I calculated the minimum direct gap and effective electron mass of 6 crystals of four elements with MN15-L, using VASP, and the values are collected in the table below. I should mention that the geometries were relaxed beforehand with PBEsol. Keep in mind that the mean atomic mass is not a computed result. It is fixed by the composition.

| crystal | mean atomic mass (u) | minimum direct gap (eV) | electron mass (mₑ) |
|---|---|---|---|
| Sc2AlInN4 (P2/m) | 36.0 | 2.15 | 0.5 |
| K2CdSiS4 (I-42m) | 43.4 | 2.10 | 0.3 |
| YSc2InN4 (P2/m) | 43.7 | 1.27 | 0.3 |
| Na2CdSiS4 (I-42m) | 39.3 | 3.02 | 0.3 |
| CdAg2SiS4 (I-42m) | 60.6 | 1.84 | 0.2 |
| CdAu2SiS4 (I-42m) | 82.8 | 0.91 | 0.2 |

- The minimum direct gap ranges from 0.91 eV for CdAu2SiS4 up to 3.02 eV for Na2CdSiS4.
- Where the mean atomic mass is higher, the minimum direct gap is mostly smaller.
- Na2CdSiS4 and Sc2AlInN4 don't fit the trend. Although Na2CdSiS4 has the higher mean atomic mass (39.3 u versus 36.0 u), its minimum direct gap is larger: 3.02 eV against 2.15 eV.